The electron affinity and band gap given here for 12 films that contain aluminium are results of r2SCAN calculations run in VASP 6.6.1.

| crystal | crystal structure | film | electron affinity (eV) | band gap (eV) |
|---|---|---|---|---|
| Cs3AlF6(110) | Fm-3m | 9.8 Å | 1.207 | 5.7 |
| ScAlN2(001) | – | 8 Å, Sc at the surface | 1.647 | 0.7 |
| Al2BAsP2(100) | I-4m2 | 3.6 Å | 3.416 | 1.9 |
| AlGa2As2P(010) | Cm | 4.0 Å | 3.617 | 2.1 |
| Al4As3P(010) | Cm | 9.9 Å | 3.747 | 2.0 |
| AlGa2B3N6(010) | Cm | 4.3 Å | 3.993 | 1.1 |
| AlAs(001) | Pa-3 | 10.4 Å | 4.059 | 1.6 |
| AlGa3As2P2(010) | Cm | 7.9 Å | 4.066 | 1.5 |
| Al2SbAs(11-20) | R3m | 8.4 Å | 4.108 | 1.2 |
| Al4InSb4P(100) | I-4 | 9.6 Å | 4.427 | 0.6 |
| Al2GaAsP2(11-20) | P3m1 | 5.9 Å | 5.009 | 0.7 |
| Al4GaAsP4(11-20) | R3m | 5.8 Å | 5.023 | 0.7 |

Of all entries, Cs3AlF6(110) has the largest band gap (5.7 eV) and Al4InSb4P(100) the smallest band gap (0.6 eV). A larger electron affinity mostly goes with a smaller band gap in this table. AlAs(001) has a larger electron affinity than ScAlN2(001), 4.059 eV against 1.647 eV. Its band gap is nevertheless larger, 1.6 eV against 0.7 eV.